Calculations with SevenNet 0.13.0 at the SevenNet-0 level furnish the volume per atom and density of the 20 crystals of space group Pmm2 that contain oxygen collected in the following table.

```
crystal,volume per atom (Å³),density (g/cm³)
TaSn2BiO6,16.870,7.1
Zr2HfTiO8,11.192,6.6
BaCaTi2O6,12.765,4.8
Sr2HfTiO6,13.417,6.2
KTlSeO,28.330,5.0
Zr2InAuO6,14.235,6.9
TiV3O8,10.472,4.3
Sr2NbSbO6,16.634,4.9
ZrNb3O8,19.446,3.5
TiPbBi2O6,17.535,7.3
LiAlSn2O6,12.509,4.9
Li2AgAuPd2O4,12.653,7.8
KScZr2O6,14.704,4.1
Sr2SnPbO6,14.984,6.6
Sr2ZrHfO6,14.561,6.2
Na2TaNbO6,12.877,5.4
ZrRuPb2O6,14.237,8.2
SrTiSeO2,18.239,4.5
Mg2HfTiO6,13.592,4.5
KScHf2O6,14.424,6.2
```

At 28.330 Å³, the volume per atom of KTlSeO is the largest in the table, whereas that of TiV3O8, at 10.472 Å³, is the smallest. As far as these crystals are concerned, the volume per atom and the density seem to vary independently. The relation used throughout is that density is the mean atomic mass divided by the volume per atom, the factor 1.6605 converting from u per Å³ to g/cm³. KScZr2O6 and Sr2ZrHfO6 have almost the same volume per atom (14.704 Å³ and 14.561 Å³), but clearly different densities: 4.1 g/cm³ and 6.2 g/cm³.